Change in volume per atom and distance to the site's neighbours for germanium-doped crystals

Listed below are 7 germanium-doped crystals. For each, the change in volume per atom and distance to the site's neighbours were calculated with PBEsol, using the unnamed code.

| crystal | crystal structure | defect | change in volume (%) | mean distance to neighbours (Å) |
|---|---|---|---|---|
| GaIn3Sb3P | Pmm2 | Ge-doped, cell of 32 atoms | 0.715 | 2.7063 |
| In4SbAsP2 | Cm | Ge-doped, cell of 32 atoms | −1.375 | 2.6098 |
| Ga2In3As5 | R3m | Ge-doped, cell of 30 atoms | −0.697 | 2.4911 |
| Zn3P2 | P4_2/nmc | Ge-doped, cell of 40 atoms | 0.315 | 2.4703 |
| AlGa10InAs2P10 | P1 | Ge-doped, cell of 24 atoms | 1.003 | 2.4351 |
| AlGa2InO6 | R3 | Ge-doped, cell of 40 atoms | 1.166 | 1.9935 |
| TiSiN2O | Cc | Ge-doped, cell of 30 atoms | 1.423 | 1.8143 |

As a rule, a larger distance to the site's neighbours comes with a smaller change in volume per atom. The trend is clear but not strict. Ge-doped GaIn3Sb3P and Ge-doped Ga2In3As5 form an exception. The distance to the site's neighbours of Ge-doped GaIn3Sb3P is 2.7063 Å, against 2.4911 Å for Ge-doped Ga2In3As5. The change in volume per atom of Ge-doped GaIn3Sb3P is 0.715 %, which is larger than the −0.697 % of Ge-doped Ga2In3As5. The distance to the site's neighbours ranges from 1.8143 Å for Ge-doped TiSiN2O to 2.7063 Å for Ge-doped GaIn3Sb3P.